So we have 7 crystals that contain sulfur. For each, the table shows the shear modulus, degree of spin polarisation near the Fermi level and bulk modulus, calculated with PBEsol. The code was the unnamed code.

| crystal | structure | shear modulus (GPa) | degree of spin polarisation (%) | bulk modulus (GPa) |
|---|---|---|---|---|
| Mn2ZnS3 | Immm | 42.62 | 18.2 | 67 |
| CoNiS2 | R-3m | 35.66 | 38.6 | 118 |
| Sr2VReS6 | Fm-3m | 29.10 | 23.9 | 91 |
| VTl2CS | P-6m2 | 25.44 | 62.7 | 80 |
| FeCu3Se2S2 | Cmm2 | 20.29 | 95.7 | 40 |
| Sm2TeS2 | P-3m1 | 19.90 | 98.7 | 51 |
| Li3CrS4 | P-43m | 5.23 | 100.0 | 12 |

Now compare the degree of spin polarisation near the Fermi level with the shear modulus. A higher degree of spin polarisation near the Fermi level mostly comes with a lower shear modulus. The trend isn't perfect. Compare CoNiS2 with Sr2VReS6. Degree of spin polarisation near the Fermi level: 38.6 % and 23.9 %. Shear modulus: 35.66 GPa and 29.10 GPa. So CoNiS2 has the higher degree of spin polarisation near the Fermi level, but its shear modulus is higher. For the degree of spin polarisation near the Fermi level, the two ends are Li3CrS4 at 100.0 % and Mn2ZnS3 at 18.2 %.